### Computed band gap, formation energy and density: crystals that contain lithium

Below are band gap, formation energy and density of 12 crystals that contain lithium, all computed with MS2 using VASP 6.6.1.

| crystal | structure | band gap (eV) | formation energy (eV/atom) | density (g/cm³) |
|---|---|---|---|---|
| Li2PbBiN | P4mm | 0.00 | −0.013 | 7.826 |
| Li2PbBiSb | P4mm | 0.00 | −0.094 | 6.635 |
| Li2PbBiP | P4mm | 0.00 | −0.152 | 6.392 |
| LiNdMgHg | F-43m | 0.00 | −0.168 | 6.467 |
| Li2MgPb | Heusler | 0.00 | −0.275 | 5.265 |
| Li2MgHg | Heusler | 0.00 | −0.297 | 5.731 |
| LiGa2Ru | Heusler | 0.00 | −0.374 | 7.727 |
| Li6MgI8 | Fm-3m | 4.07 | −1.333 | 4.231 |
| Li2MoGeO6 | R-3 | 2.51 | −2.011 | 4.856 |
| Li2TaAsO6 | P4/m | 1.17 | −2.092 | 5.954 |
| Li2TaSbO6 | P4/m | 2.28 | −2.225 | 6.121 |
| Li2TaNbO6 | P4/m | 2.25 | −2.665 | 5.647 |

Broadly, a crystal with a higher density has a smaller band gap. Compared with Li2MgPb, Li2TaSbO6 has a higher density (6.121 g/cm³, 5.265 g/cm³) and still a larger band gap (2.28 eV, 0.00 eV).